# Ionisation energy, electron affinity and band gap for a set of films with (11-20) faces

This table contains 13 films with (11-20) faces. Their ionisation energy, electron affinity and band gap were computed with optB88-vdW in SIESTA. Relaxation of the crystal structures had been carried out with PBEsol before these calculations.

| crystal | crystal structure | film | ionisation energy (eV) | electron affinity (eV) | band gap (eV) |
|---|---|---|---|---|---|
| MgSe(11-20) | wurtzite | 4.2 Å | 6.5 | 3.22 | 3.314 |
| AlBN2(11-20) | – | 9 Å, Al at the surface | 5.3 | 2.58 | 2.756 |
| ScAl2B3N6(11-20) | – | 9 Å, Sc at the surface | 3.4 | 1.03 | 2.406 |
| GaP(11-20) | wurtzite | 3.8 Å | 5.8 | 3.88 | 1.940 |
| Pb2SeS(11-20) | P3m1 | 4.2 Å | 4.9 | 3.56 | 1.293 |
| Sn2TeS(11-20) | R-3m | 4.3 Å | 4.8 | 3.70 | 1.133 |
| GaIn2P3(11-20) | P3m1 | 10.1 Å | 5.2 | 4.13 | 1.101 |
| BaNiF6(11-20) | – | 11 Å, F at the surface | 8.3 | 7.26 | 1.055 |
| ZrSiC2(11-20) | R3m | 6.6 Å | 3.6 | 2.87 | 0.704 |
| GeTe(11-20) | R3m | 10.4 Å | 4.8 | 4.17 | 0.582 |
| Al2GaAs3(11-20) | P3m1 | 6.0 Å | 5.3 | 4.99 | 0.349 |
| TlBiTeSe(11-20) | R3m | 6.6 Å | 4.5 | 4.21 | 0.291 |
| AlIn2Sb2N(11-20) | P3m1 | 8.3 Å | 4.8 | 4.51 | 0.245 |

With 7.26 eV, the electron affinity of BaNiF6(11-20) is the largest in the table. That of ScAl2B3N6(11-20), 1.03 eV, is the smallest. A general tendency is observed for the band gap to fall as the electron affinity rises. An exception is formed by GaP(11-20) and ZrSiC2(11-20): GaP(11-20) has the larger electron affinity (3.88 eV against 2.87 eV), yet its band gap is larger (1.940 eV against 0.704 eV). A further exception is formed by BaNiF6(11-20) and TlBiTeSe(11-20): BaNiF6(11-20) has the larger electron affinity of the two (7.26 eV against 4.21 eV), yet its band gap is larger than that of TlBiTeSe(11-20) (1.055 eV against 0.291 eV). Averaged over the 3 crystals that contain nitrogen, the electron affinity is 2.71 eV, compared with 4.20 eV for the rest of the table.